## Fermi velocity, density, lattice parameter a and formation energy of crystals with the Heusler structure that contain ruthenium

This table gives calculated Fermi velocity, density, lattice parameter a and formation energy for 6 crystals with the Heusler structure that contain ruthenium. The calculations used r2SCAN and were run in GPAW 26.7.0.

| crystal | mean Fermi velocity (×10⁵ m/s) | density (g/cm³) | a (Å) | formation energy (eV/atom) |
|---|---|---|---|---|
| ScZn2Ru | 3.7 | 7.6 | 6.2374 | -0.281 |
| ScRuGe2 | 4.6 | 7.7 | 6.3239 | -0.397 |
| ScGa2Ru | 5.7 | 7.8 | 6.2518 | -0.588 |
| Al2RhRu | 8.9 | 8.1 | 5.9694 | -0.980 |
| ScCd2Ru | 3.4 | 8.5 | 6.6256 | -0.038 |
| TiTaRu2 | 3.6 | 11.8 | 6.2361 | -0.602 |

Of all entries, ScCd2Ru has the largest lattice parameter a (6.6256 Å) and Al2RhRu the smallest lattice parameter a (5.9694 Å). As a rule, a larger lattice parameter a comes with a higher formation energy here, with some exceptions. ScRuGe2 and ScZn2Ru go against this. ScRuGe2 has the larger lattice parameter a (6.3239 Å against 6.2374 Å), yet its formation energy is lower (-0.397 eV/atom against -0.281 eV/atom).